Computed density, lattice parameter c and formation energy for a set of crystals of space group Amm2 that contain boron

This table gives calculated density, lattice parameter c and formation energy for 12 crystals of space group Amm2 that contain boron. The method is LDA, and the program is VASP.

```
crystal,density (g/cm³),c (Å),formation energy (eV/atom)
HfWB2,14.42,8.730,-0.732
NbWB2,11.74,8.521,-0.651
CrWB2,11.70,8.110,-0.477
FeNiB2,7.47,7.182,-0.433
CoNiB2,7.67,7.159,-0.401
Ru3OsB8,9.14,8.039,-0.289
FePdB2,8.70,7.694,-0.191
Rh3OsB8,9.07,7.992,-0.146
Ni2BC,7.58,6.967,0.106
CoCuBC,7.67,7.192,0.306
NiCuBC,7.42,7.162,0.324
CuRuBC,8.82,7.433,0.421
```

The largest lattice parameter c belongs to HfWB2 (8.730 Å), the smallest lattice parameter c to Ni2BC (6.967 Å). Crystals with a higher density mostly have a larger lattice parameter c as well. CoNiB2 and FeNiB2 go against the tendency. With 7.67 g/cm³ against 7.47 g/cm³, the density of CoNiB2 is higher, while its lattice parameter c, 7.159 Å, is smaller than that of FeNiB2, 7.182 Å. The trend also fails for Ni2BC relative to NiCuBC. Although its density is higher (7.58 g/cm³ versus 7.42 g/cm³), Ni2BC has a lattice parameter c of 6.967 Å, which is smaller than the 7.162 Å of NiCuBC.